### Minimum direct gaps across crystals that contain oxygen, as calculated

The minimum direct gaps shown for these 7 crystals that contain oxygen are calculated values, obtained with MS2 in GPAW. Before these calculations, the crystal structures were relaxed with PBEsol. The mean atomic mass is not a calculated result. It follows directly from the chemical formula.

| crystal | mean atomic mass (u) | minimum direct gap (eV) |
|---|---|---|
| Zn3CdO4 (P-43m) | 46.57 | 0.3 |
| InCuO2 (R-3m) | 52.59 | 1.2 |
| ScInCu2O4 (C2/m) | 43.86 | 1.3 |
| KTi2BiO6 (P4/mmm) | 43.98 | 2.5 |
| TaNbO5 (Pmm2) | 50.55 | 2.9 |
| Y2SiGeO7 (Cm) | 35.50 | 4.9 |
| ScAlO3 (R3c) | 23.99 | 5.4 |

Of all the crystals listed, ScAlO3 has the largest minimum direct gap (5.4 eV) and Zn3CdO4 the smallest minimum direct gap (0.3 eV). Where the mean atomic mass is higher, the minimum direct gap is usually smaller. The rule does not hold for every pair. TaNbO5 has a higher mean atomic mass than ScInCu2O4 (50.55 u against 43.86 u), yet a larger minimum direct gap (2.9 eV against 1.3 eV).